Below are 11 crystals that contain carbon with their formation energy and volume per atom, each calculated with LDA using VASP 6.6.1.

```
crystal     structure  formation energy (eV/atom)  volume per atom (Å³)
HfSiC2            R3m                       -0.02                 12.74
Ga2CO           P-6m2                       -0.51                 11.30
Ge2Sn5C3          R3m                        0.45                 18.72
HfNbCN           P3m1                       -1.32                 11.01
TaWCN             R3m                       -0.54                 10.52
Ti3V2CN4         R-3m                       -1.70                  8.84
TaNbCr2CN3       P4mm                       -0.81                  9.48
TaNbC            P3m1                       -0.58                 13.53
Zr2Hf4C3N3       C2/m                       -1.49                 11.74
ZrSi2Ge2C        Imm2                        0.12                 18.78
Ti2GeSnC2        P3m1                        0.23                 15.99
```

On the whole, a larger volume per atom goes with a higher formation energy, but not in every case. One exception is Zr2Hf4C3N3, with a volume per atom of 11.74 Å³ and a formation energy of -1.49 eV/atom, compared with TaWCN, with a volume per atom of 10.52 Å³ and a formation energy of -0.54 eV/atom. Its volume per atom is larger, but its formation energy is lower.